### Calculated density of states near the Fermi level and defect formation energy of point defects in crystals that contain indium

Calculated values of density of states near the Fermi level and defect formation energy are given below for 14 point defects in crystals that contain indium. All were obtained with PBE using CP2K.

```
crystal     crystal structure                                                                  defect  DOS within 0.4 eV of the Fermi level (states/eV per atom)  defect formation energy (eV)
Al3In                  I4/mmm                                            In vacancy, cell of 35 atoms                                                      0.455                          0.28
In2SbAs                  R-3m                                            In vacancy, cell of 27 atoms                                                      0.455                          0.60
Li2InPd                 F-43m                                     Li-on-Pd antisite, cell of 32 atoms                                                      0.371                          0.98
Nb2InC               P6_3/mmc                                       In interstitial, cell of 33 atoms                                                      0.447                          6.70
La6MgIn                    Cm                              La vacancy (site 4 of 6), cell of 23 atoms                                                      1.264                          1.44
AlInSbAs                  R3m                                     In-on-Sb antisite, cell of 28 atoms                                                      0.176                          1.23
In2Ni3S2                 R-3m                                            Ni vacancy, cell of 27 atoms                                                      0.470                          0.69
GaIn2SbAs2              P-3m1  As vacancy, −0.8% biaxial strain in the (0001) plane, cell of 23 atoms                                                      0.419                          0.24
InAgAu3                  P3m1                                            In vacancy, cell of 29 atoms                                                      0.353                          1.48
LaIn3              Cu3Au type                                            La vacancy, cell of 31 atoms                                                      0.537                          2.92
GaInAsN                   R3m                                     In-on-As antisite, cell of 28 atoms                                                      0.165                          2.18
In3Cu5O4                   P2                                        H interstitial, cell of 25 atoms                                                      0.140                         -0.16
InAu2BiSb2                R3m                             Sb vacancy (10-fold site), cell of 23 atoms                                                      0.439                          0.30
InSb                     Cmcm                       Sb-on-In antisite (site 1 of 2), cell of 24 atoms                                                      0.437                          0.27
```

No systematic connection is found between the defect formation energy and the density of states near the Fermi level of the crystals listed. The density of states near the Fermi level ranges from 0.140 states/eV per atom for the H interstitial in In3Cu5O4 to 1.264 states/eV per atom for the La vacancy in La6MgIn. The energies listed are for neutral defects, the atoms being exchanged with the pure elements.